Below are 6 crystals of space group Fmm2 that contain platinum. Their lattice parameter b, density and band gap were calculated using r2SCAN as implemented in the unnamed plane-wave code.

```json
[
  {"crystal": "VPdPt", "b (Å)": 7.570, "density (g/cm³)": 13.7, "band gap (eV)": 0.00},
  {"crystal": "Li2Cd2Pd3Pt9", "b (Å)": 7.908, "density (g/cm³)": 15.9, "band gap (eV)": 0.00},
  {"crystal": "Cs2PtH3F3", "b (Å)": 9.287, "density (g/cm³)": 4.9, "band gap (eV)": 3.02},
  {"crystal": "Cs2PtCl3F3", "b (Å)": 10.364, "density (g/cm³)": 4.4, "band gap (eV)": 2.36},
  {"crystal": "Cs2PtBr3F3", "b (Å)": 10.682, "density (g/cm³)": 4.8, "band gap (eV)": 1.84},
  {"crystal": "Cs2PtI3F3", "b (Å)": 11.349, "density (g/cm³)": 4.8, "band gap (eV)": 0.73}
]
```

The largest lattice parameter b belongs to Cs2PtI3F3 (11.349 Å), the smallest lattice parameter b to VPdPt (7.570 Å). In most cases a crystal with a larger lattice parameter b has a lower density. One exception is Cs2PtI3F3, whose lattice parameter b of 11.349 Å is larger than the 10.364 Å of Cs2PtCl3F3, whilst its density, 4.8 g/cm³, is higher than 4.4 g/cm³.